The table lists distance to the site's neighbours and density of states near the Fermi level for 9 point defects in crystals that contain sulfur, calculated with PBE in CP2K.

| crystal | crystal structure | defect | mean distance to neighbours (Å) | DOS within 0.4 eV of the Fermi level (states/eV per atom) |
|---|---|---|---|---|
| Ti2CuS4 | spinel | Ga-doped, cell of 28 atoms | 2.308 | 0.58 |
| FeS | – | 12.5% Au, sheet | 2.430 | 0.55 |
| Ti4TeS3 | P-6m2 | 25% W | 2.441 | 0.82 |
| NbWS4 | – | 12.5% P, sheet | 2.442 | 0.54 |
| TaS2 | – | 14.3% In, sheet | 2.602 | 0.37 |
| ScS | Immm | 6.25% Zr, −0.75% biaxial strain in the (110) plane | 2.613 | 0.51 |
| NbSeS | – | 25% Br, sheet | 2.736 | 0.53 |
| Hf2Te3S3 | – | 16.7% Se, sheet | 2.786 | 0.21 |
| ZrWS4 | Pc | 12.5% Sb | 3.059 | 0.51 |

Distance to the site's neighbours ranges from 2.308 Å for Ga-doped Ti2CuS4 to 3.059 Å for ZrWS4 with 12.5% Sb. By and large, the crystals with the higher density of states near the Fermi level are those with the smaller distance to the site's neighbours. Compare NbSeS with 25% Br with TaS2 with 14.3% In. With 0.53 states/eV per atom, NbSeS with 25% Br has the higher density of states near the Fermi level (against 0.37 states/eV per atom), yet its distance to the site's neighbours of 2.736 Å is larger than the 2.602 Å of TaS2 with 14.3% In.